This brief covers 20 films with (001) faces. For each, it gives work function and density of states near the Fermi level. The values come from LDA calculations run in SIESTA 5.4.2. Before these calculations, each structure was relaxed with PBEsol.

```
crystal,crystal structure,film,work function (eV),DOS within 0.2 eV of the Fermi level (states/eV per atom)
MnFe2(001),Fmmm,17.9 Å,4.922,1.271
Al9Rh2(001),P2_1/c,4.3 Å,4.341,0.517
TiMo2(001),Fmmm,13.1 Å,4.784,1.031
MoSi2(001),I4/mmm,3.9 Å,4.508,1.230
NbH(001),I4/mmm,7.9 Å,3.402,0.806
NiGe(001),Pnma,5.7 Å,4.470,0.552
MnFe2Ni3(001),P2/m,18.2 Å,4.958,1.164
ScGe(001),Cmcm,5.6 Å,3.566,1.075
TiSi(001),Pnma,5.0 Å,4.282,1.219
Pt2As3P(001),–,"11 Å, P at the surface",5.132,0.424
Sn4S5(001),I4/m,11.1 Å,4.834,0.463
IrSi(001),Pnma,9.4 Å,4.889,0.495
TaGaAs(001),C2,18.0 Å,4.309,0.508
VO2(001),rutile,4.2 Å,4.861,0.395
MnSi(001),P2_13,9.0 Å,4.367,0.653
Zr2N(001),rutile,6.6 Å,2.716,0.892
Ti2NbN3(001),I4/mmm,6.4 Å,3.339,0.343
CoNi2Si6(001),Immm,5.7 Å,5.060,0.553
GaAu(001),–,"13 Å, Ga at the surface",4.439,0.337
ZrVP(001),Pnma,15.6 Å,3.584,0.671
```

No clear trend links the density of states near the Fermi level to the work function here. No crystal here exceeds Pt2As3P(001) in work function, at 5.132 eV. None falls below Zr2N(001), at 2.716 eV. By density of states near the Fermi level, Ti2NbN3(001) and GaAu(001) are almost equal, at 0.343 states/eV per atom and 0.337 states/eV per atom. By work function, they are not, at 3.339 eV and 4.439 eV.